For 6 crystals that contain selenium, the minimum direct gaps listed in the table are results of calculations carried out with VASP 6.6.1 at the PBE level. Before these calculations, all structures were relaxed using rev-vdW-DF2. The mean atomic mass given in the table is not a calculated result but follows directly from the chemical formula.

| crystal | structure | minimum direct gap (eV) | mean atomic mass (u) |
|---|---|---|---|
| GeSb2Se4 | R3m | 0.43 | 90.3 |
| CdGeSb2Se5 | P3m1 | 0.23 | 91.5 |
| Sc2Ge2Se5 | P-3m1 | 0.76 | 70.0 |
| GeSe | Pnma | 0.89 | 75.8 |
| GeSe | R3m | 0.44 | 75.8 |
| Pb4TeSeS2 | Pm | 0.40 | 137.4 |

- Of the crystals in the table, GeSe (Pnma) has the largest minimum direct gap, at 0.89 eV, while CdGeSb2Se5 has the smallest, at 0.23 eV.
- Taken together, the entries show the minimum direct gap falling as the mean atomic mass grows in most cases, so that a higher mean atomic mass mostly goes with a smaller minimum direct gap.
- One pair that goes against it is GeSe (Pnma) and Sc2Ge2Se5. Although GeSe (Pnma) has the higher mean atomic mass, 75.8 u compared with 70.0 u, its minimum direct gap of 0.89 eV is larger than the 0.76 eV of Sc2Ge2Se5.